Minimum optical phonon frequency, volume per atom, density of states near the Fermi level and maximum zone-centre phonon frequency without LO shift across crystals of space group P4/mmm

Using VASP 6.6.1 and PBE, the minimum optical phonon frequency, volume per atom, density of states near the Fermi level and maximum zone-centre phonon frequency without LO shift were calculated for 7 crystals of space group P4/mmm, as listed in the table below.

| crystal | min. optical phonon at Γ (cm⁻¹) | volume per atom (Å³) | DOS within 0.2 eV of the Fermi level (states/eV per atom) | max. phonon at Γ, no LO shift (cm⁻¹) |
|---|---|---|---|---|
| AlGaCo2 | 184.15 | 11.77 | 0.5 | 351.3 |
| ZnFeCo2 | 179.93 | 11.67 | 0.8 | 273.1 |
| NbAlCo2 | 161.92 | 12.85 | 0.7 | 336.1 |
| TaAlRu2 | 134.24 | 14.80 | 0.2 | 351.8 |
| AlGa | 121.34 | 17.38 | 0.4 | 233.0 |
| NaPb | 105.92 | 29.05 | 0.5 | 154.0 |
| CoPdSi2 | 51.10 | 12.49 | 0.7 | 353.2 |

The highest density of states near the Fermi level belongs to ZnFeCo2, and the lowest to TaAlRu2. A higher density of states near the Fermi level tends to come with a smaller volume per atom in this table. It does not hold for NbAlCo2 and AlGaCo2. Here the crystal with the higher density of states near the Fermi level, NbAlCo2 (0.7 states/eV per atom against 0.5 states/eV per atom), is also the one whose volume per atom is larger (12.85 Å³ against 11.77 Å³). For the 4 crystals that contain cobalt, the mean density of states near the Fermi level is 0.7 states/eV per atom, while the other crystals average 0.4 states/eV per atom.